Computed volume per atom and density for a set of crystals with the Heusler structure

We calculate the volume per atom and density of 8 crystals with the Heusler structure with r2SCAN, using the unnamed code, and collect the results in the table below. Unlike the other columns, the mean atomic mass comes from the chemical formula, not from a calculation.

| crystal | mean atomic mass (u) | volume per atom (Å³) | density (g/cm³) |
|---|---|---|---|
| Ta2IrW | 184 | 16.4 | 18.705 |
| TaW2Mo | 161 | 16.2 | 16.471 |
| TaCuRu2 | 112 | 14.2 | 13.096 |
| ScZn2Au | 93 | 16.1 | 9.634 |
| TiZnRh2 | 80 | 13.8 | 9.594 |
| Al2NiRu | 53 | 12.5 | 7.106 |
| VAlNi2 | 49 | 11.9 | 6.830 |
| LiCo2Si | 38 | 9.9 | 6.418 |

In general, a larger volume per atom goes with a higher mean atomic mass in this table. ScZn2Au does not fit this tendency: its volume per atom is larger than that of TaCuRu2 (16.1 Å³ against 14.2 Å³), yet its mean atomic mass is lower, 93 u against 112 u.